I calculated outward shift of the neighbours, maximum shift of a host atom and gap between filled and empty levels for 7 point defects in crystals that contain selenium with PBE, using VASP 6.6.1. The results are collected in the table below.

| crystal | crystal structure | defect | mean outward shift of neighbours (Å) | max. shift of a host atom (Å) | gap between filled and empty levels (eV) |
|---|---|---|---|---|---|
| CdSe | zinc blende | Cd vacancy, cell of 31 atoms | -0.18 | 0.18 | 0.00 |
| Li3PSe2S2 | Fmm2 | S-on-Se antisite, cell of 32 atoms | -0.11 | 0.14 | 2.30 |
| Hf3TiSe8 | – | Ti-on-Hf antisite, sheet, cell of 36 atoms | -0.08 | 0.08 | 0.16 |
| BiSbTe2Se | – | Sb-on-Bi antisite, sheet, cell of 35 atoms | -0.05 | 0.10 | 0.67 |
| Cd4TeSe2S | P3m1 | Cd vacancy (next to 3 S and 1 Se), cell of 31 atoms | -0.03 | 0.26 | 0.00 |
| Hg2SeS | P3m1 | Se-on-S antisite, cell of 36 atoms | 0.09 | 0.09 | 0.00 |
| SnPb2SeS2 | P3m1 | Pb vacancy (next to 6 S), +1% biaxial strain in the (0001) plane, cell of 23 atoms | 0.25 | 0.38 | 0.35 |

No clear connection between the outward shift of the neighbours and the gap between filled and empty levels shows up in these results.